### Young's modulus and longitudinal speed of sound across elemental crystals

So what we're looking at is Young's modulus and longitudinal speed of sound for 13 elemental crystals, all calculated with PET-OMat-S in UPET.

| crystal | Young's modulus (GPa) | longitudinal speed of sound (km/s) |
|---|---|---|
| Au (P6_3/mmc) | 28.92 | 2.8 |
| Se (Pm-3m) | 12.17 | 3.3 |
| Hf (P6/mmm) | 132.05 | 3.5 |
| Y (fcc) | 42.68 | 3.5 |
| Ge (P6_3/mmc) | 96.66 | 4.6 |
| Ge (diamond) | 100.61 | 4.7 |
| Mg (R-3m) | 44.16 | 5.5 |
| Mg (C2/m) | 44.24 | 5.5 |
| Co (Fd-3m) | 202.42 | 5.7 |
| Rh (fcc) | 356.07 | 6.0 |
| C (R-3) | 977.96 | 16.7 |
| C (Ia-3) | 1092.60 | 17.6 |
| C (diamond) | 1066.42 | 17.6 |

Among these crystals, C (Ia-3) has the highest Young's modulus, 1092.60 GPa, while Se has the lowest, 12.17 GPa. A crystal with a higher longitudinal speed of sound here usually also has a higher Young's modulus, though it isn't a strict rule. Not every crystal fits, though. Mg (R-3m) has a longitudinal speed of sound of 5.5 km/s against 3.5 km/s for Hf, but its Young's modulus, at 44.16 GPa, is lower than the 132.05 GPa of Hf. For the Young's modulus, the 3 crystals that contain carbon give a mean of 1045.66 GPa, and all the others a mean of 106.00 GPa.